### Band gap and lattice parameter a of crystals with the wurtzite structure

The table lists band gap and lattice parameter a for 14 crystals with the wurtzite structure, calculated with TM in VASP. The mean atomic mass is fixed by the formula and is not a result of the runs.

```
crystal,band gap (eV),a (Å),mean atomic mass (u)
HgTe,0.0,4.608,164.09
HgSe,0.0,4.360,139.78
HgS,0.0,4.193,116.33
MgTe,2.9,4.547,75.95
AlSb,1.1,4.330,74.37
BSb,0.7,3.668,66.28
ZnS,2.4,3.797,48.72
GaN,1.9,3.194,41.87
MgS,3.7,4.010,28.18
BP,0.8,3.172,20.89
AlN,4.3,3.105,20.49
MgO,3.4,3.301,20.15
SiC,2.1,3.067,20.05
BeO,7.6,2.695,12.51
```

Lattice parameter a is largest for HgTe (4.608 Å) and smallest for BeO (2.695 Å). A higher mean atomic mass generally goes with a larger lattice parameter a here, though not in every case. One exception: the mean atomic mass of BSb is higher than that of MgS, 66.28 u against 28.18 u, yet its lattice parameter a, 3.668 Å, is smaller than 4.010 Å. Lattice parameter a averages 4.387 Å over the 3 crystals that contain mercury and 3.535 Å over the remaining ones.